Net spin moment per atom and band gap on the k-point mesh of crystals that contain oxygen

Calculations with PBE+U in VASP 6.6.1 were performed for 11 crystals that contain oxygen, and the resulting net spin moment per atom and band gap on the k-point mesh are collected in the table below. Gaps under 0.1 eV are given as zero.

```
crystal	structure	net moment per atom (μB)	gap on the k-point mesh (eV)
SrMn4Cr3O12	Im-3	1.2	0.00
NaLiMn2O4	Imma	1.0	0.00
NaMn3O2F6	P2_1/c	1.0	0.89
SrMnTlO3	Cmce	0.7	0.00
BaLu2Co2O7	C2/m	0.3	0.00
BaYV2O6	P-1	0.3	1.12
Cs2MnW3O12	R-3m	0.2	1.37
Mn3FeNi3O8	C2/m	0.1	0.00
BaNb2V2O11	R-3m	0.0	2.11
NaNbV2O8	Pmmn	0.0	1.39
LiZrVO4	Imma	0.0	1.46
```

- A larger net spin moment per atom tends to go with a smaller band gap on the k-point mesh in this table.
- This does not hold for NaMn3O2F6 and BaLu2Co2O7. The net spin moment per atom of NaMn3O2F6 is larger (1.0 μB against 0.3 μB), but its band gap on the k-point mesh is larger (0.89 eV against 0.00 eV).
- Similarly, the tendency is not reproduced in the comparison of BaYV2O6 with Mn3FeNi3O8. Of the two, BaYV2O6 has the larger net spin moment per atom (0.3 μB, compared with 0.1 μB for Mn3FeNi3O8), while its band gap on the k-point mesh (1.12 eV) is larger than that of Mn3FeNi3O8 (0.00 eV).
- Taken together, the 4 crystals that contain vanadium give a mean band gap on the k-point mesh of 1.52 eV, the remaining ones a mean of 0.32 eV.